Here we look at 9 films that contain silicon. Their minimum direct gap and ionisation energy were calculated in GPAW 26.7.0 with PBE0@PBE, and the table below shows the results. The structures entering these calculations come from an earlier relaxation with PBEsol.

| crystal | crystal structure | film | minimum direct gap (eV) | ionisation energy (eV) |
|---|---|---|---|---|
| Si3Ge(001) | P2/m | 13.4 Å, H-capped | 1.965 | 5.10 |
| SiTe2(110) | I-42d | 15.5 Å | 2.358 | 6.21 |
| Si3N4(0001) | P6_3/m | 7.3 Å | 4.084 | 7.07 |
| MgSiN2(100) | Pna2_1 | 13.2 Å | 4.389 | 6.12 |
| SiGeN2O(100) | P2_1 | 9.6 Å | 5.194 | 8.14 |
| SiGeO4(100) | Pmn2_1 | 5.6 Å | 5.551 | 9.80 |
| SiO2(0001) | P3_221 | 10.9 Å | 6.517 | 10.15 |
| Y2Si2O7(110) | C2/m | 16.1 Å | 6.742 | 8.06 |
| SiCO4(110) | C222_1 | 4.4 Å | 9.232 | 10.37 |

There is a general tendency in the table for the ionisation energy to increase as the minimum direct gap increases. Contrary to this tendency, Y2Si2O7(110) has a larger minimum direct gap than SiGeO4(100) (6.742 eV against 5.551 eV), while its ionisation energy is lower (8.06 eV against 9.80 eV). The ionisation energy ranges from 5.10 eV for Si3Ge(001) up to 10.37 eV for SiCO4(110). Grouping the crystals gives the following means for the ionisation energy: 9.30 eV for the 5 that contain oxygen, and 6.12 eV for the remainder.